The table below lists the change in volume per atom and density of states near the Fermi level of 7 point defects in crystals that contain carbon, calculated with r2SCAN in VASP.

```
crystal    crystal structure    defect  change in volume (%)  DOS within 0.4 eV of the Fermi level (states/eV per atom)
WSiC2                 P6_3mc    25% Bi                10.690                                                        0.3
Mo3Si5C8                P3m1   12.5% N                -1.708                                                        0.4
Hf8C5                   R-3m  12.5% Zr                 0.698                                                        0.4
Ti5Al2C3                R-3m    25% In                 1.712                                                        0.3
Si3Ge3SnC                 Pm  16.7% As                 0.363                                                        0.1
Nb4C3N                 P-6m2     25% W                -2.647                                                        0.5
V2AlC               P6_3/mmc  12.5% Cl                 2.829                                                        0.6
```

For density of states near the Fermi level, the extremes are V2AlC with 12.5% Cl with 0.6 states/eV per atom and Si3Ge3SnC with 16.7% As with 0.1 states/eV per atom. No clear connection between density of states near the Fermi level and change in volume per atom appears in these data.